## Values of mean nearest-neighbour distance and density for crystals of space group Cm that contain germanium

This table gives calculated mean nearest-neighbour distance and density for 14 crystals of space group Cm that contain germanium. The calculations used PBEsol and were run in the unnamed plane-wave code.

```
crystal         mean nearest-neighbour distance (Å)  density (g/cm³)
SiGe                                         2.3785            3.932
Si2Ge2Sn                                     2.4351            4.497
Si3Ge11                                      2.4144            4.734
Si4GeSn2C5                                   1.9627            4.923
CaGe2Sn3O6                                   2.0900            5.368
SiGe6C5                                      1.9004            5.487
Ge7SnC4                                      1.9516            5.855
V2Mo2Si7Ge                                   2.5641            5.941
Cu2GeTe3                                     2.5402            6.116
Ge2BiSb3Te2Se6                               2.6851            6.121
Ge2SnTe3                                     2.8567            6.413
Ge2BiSbTe4Se                                 2.8005            6.581
TaW4Si7Ge3                                   2.6157           10.516
W5Si6Ge4                                     2.6079           10.921
```

Across the table, the density is usually higher where the mean nearest-neighbour distance is larger. Compared with Ge7SnC4, Si2Ge2Sn has a larger mean nearest-neighbour distance (2.4351 Å versus 1.9516 Å) but a lower density (4.497 g/cm³ versus 5.855 g/cm³), contrary to the general pattern.